## Computed minimum direct gap, ionisation energy and electron affinity across films with (001) faces

Here we collect 13 films with (001) faces and their minimum direct gap, ionisation energy and electron affinity. Every value was calculated with PBEsol, using CP2K 2026.2. Before these calculations, all structures were relaxed with PBE.

```
crystal       crystal structure    film  minimum direct gap (eV)  ionisation energy (eV)  electron affinity (eV)
NaMgAs(001)              P4/nmm  21.6 Å                     0.86                    3.09                   2.223
Ba2HfO4(001)             I4/mmm  20.3 Å                     3.11                    3.70                   0.754
SnSe(001)             rock salt   6.0 Å                     0.67                    4.24                   3.571
RbBiO2(001)                C2/c  12.6 Å                     1.95                    4.34                   2.391
Na3PSe4(001)            P-42_1c  11.2 Å                     1.45                    5.46                   4.020
MgTi2O5(001)               Cmcm   5.1 Å                     3.03                    6.16                   3.472
ZrHfO4(001)              P2_1/c   8.1 Å                     3.32                    6.47                   3.153
ScAlO3(001)                C2/m   5.8 Å                     3.32                    6.58                   3.265
LuTaO4(001)                P2/c   5.2 Å                     3.15                    6.78                   3.631
SrMoO4(001)              I4_1/a   6.1 Å                     3.81                    7.10                   3.286
TiO2(001)                  C2/m  12.7 Å                     2.77                    7.10                   4.654
CdSnO3(001)                C2/m  14.4 Å                     0.84                    7.26                   6.470
HfO2(001)                  Pbca   5.1 Å                     3.21                    7.32                   4.150
```

On the whole, the electron affinity and the ionisation energy go up together: a larger electron affinity tends to come with a higher ionisation energy. SnSe(001) and ZrHfO4(001) go the other way. Although the electron affinity of SnSe(001) (3.571 eV) is larger than that of ZrHfO4(001) (3.153 eV), the ionisation energy of SnSe(001) (4.24 eV) is lower than that of ZrHfO4(001) (6.47 eV). The same happens with Na3PSe4(001) and SrMoO4(001). Of the two, Na3PSe4(001) has the larger electron affinity (4.020 eV vs. 3.286 eV), while its ionisation energy (5.46 eV) is lower than that of SrMoO4(001) (7.10 eV). Averaged over the 10 crystals that contain oxygen, the ionisation energy is 6.28 eV. For the rest it is 4.26 eV. SnSe(001) and LuTaO4(001) have nearly the same electron affinity (3.571 eV and 3.631 eV), but clearly different ionisation energies (4.24 eV and 6.78 eV).